Crystals with the zinc-blende structure: band gaps

For 15 crystals with the zinc-blende structure, the band gaps were calculated with LDA+SOC in Elk 10.4.9, and the results are collected in the table. All structures used here had previously been relaxed with PBEsol. The column for mean atomic mass is derived from the formula rather than from the calculations.

| crystal | band gap (eV) | mean atomic mass (u) |
|---|---|---|
| TaGe | 0.00 | 127 |
| CdTe | 0.21 | 120 |
| GaP | 1.40 | 50 |
| BP | 1.16 | 21 |
| ScN | 2.29 | 29 |
| SiGe | 0.43 | 50 |
| BN | 4.36 | 12 |
| AlN | 3.23 | 20 |
| GeSn | 0.00 | 96 |
| InP | 0.40 | 73 |
| AlP | 1.44 | 29 |
| InN | 0.00 | 64 |
| CdSe | 0.20 | 96 |
| CdS | 0.84 | 72 |
| GaN | 1.77 | 42 |

Going down a group of the periodic table does not change the band gap in a single direction here: BP 1.16 eV, AlP 1.44 eV, GaP 1.40 eV, InP 0.40 eV. On the whole, the crystals whose band gap is larger are those whose mean atomic mass is lower.

CdTe and InN go against this tendency. The band gap of CdTe is larger (0.21 eV against 0.00 eV), while its mean atomic mass is higher: 120 u against 64 u. Of the crystals listed, 5 contain nitrogen. Their mean band gap is 2.33 eV, while that of the others is 0.61 eV.